## Computed mean nearest-neighbour distance, formation energy and minimum direct gap across crystals of three elements

For 9 crystals of three elements, mean nearest-neighbour distance, formation energy and minimum direct gap were calculated with VASP at the PBE level, and the results are collected below.

| crystal | mean nearest-neighbour distance (Å) | formation energy (eV/atom) | minimum direct gap (eV) |
|---|---|---|---|
| Cd5Te3Se2 (I-4m2) | 2.781 | -0.51 | 0.429 |
| NaCuTe (P4/nmm) | 2.878 | -0.48 | 0.608 |
| B2PN (R3m) | 1.694 | -0.26 | 1.351 |
| ZnPtO3 (Cmcm) | 2.038 | -0.76 | 1.383 |
| La4Ti3O12 (R-3) | 2.031 | -3.36 | 2.980 |
| HfNF (P-1) | 2.069 | -2.49 | 2.988 |
| TiSi3O8 (C222) | 1.804 | -2.65 | 3.191 |
| Rb3I2Br (P-3m1) | 3.641 | -1.68 | 3.724 |
| ScTaO4 (P2/c) | 1.969 | -3.20 | 4.050 |

With some exceptions, the crystals whose minimum direct gap is larger show a lower formation energy. For Rb3I2Br and La4Ti3O12, things go the other way: Rb3I2Br leads in minimum direct gap with 3.724 eV against 2.980 eV, but its formation energy is higher, at -1.68 eV/atom compared with -3.36 eV/atom. For minimum direct gap, the range runs from 0.429 eV for Cd5Te3Se2 up to 4.050 eV for ScTaO4.